For each of 9 films with (110) faces that contain bismuth, the table shows the mean nearest-neighbour distance, work function and surface energy. These figures were computed with PBEsol, using GPAW.

\begin{tabular}{lrrrrr}
\hline
crystal & crystal structure & film & mean nearest-neighbour distance (Å) & work function (eV) & surface energy (J/m²) \\
\hline
NbBiTe4(110) & Imma & 8.5 Å & 2.74 & 5.0 & 0.25 \\
InBi(110) & zinc blende & 14.2 Å & 2.89 & 4.1 & 0.33 \\
ScBi(110) & rock salt & 14.7 Å & 2.93 & 4.1 & 1.04 \\
GaBi(110) & zinc blende & 13.4 Å & 2.73 & 4.1 & 0.43 \\
MgCuBi(110) & half-Heusler & 11.2 Å & 2.68 & 4.1 & 0.73 \\
PbBi(110) & P4/mmm & 7.3 Å & 3.37 & 4.0 & 0.45 \\
NaBi(110) & P4/mmm & 7.2 Å & 3.36 & 3.8 & 0.46 \\
Na3Bi(110) & Fm-3m & 10.7 Å & 3.18 & 3.3 & 0.36 \\
CsNa2Bi(110) & Heusler & 8.6 Å & 3.39 & 2.9 & 0.30 \\
\hline
\end{tabular}

The surface energy ranges from 0.25 J/m² for NbBiTe4(110) to 1.04 J/m² for ScBi(110). Knowing the mean nearest-neighbour distance of a crystal here says little about its surface energy.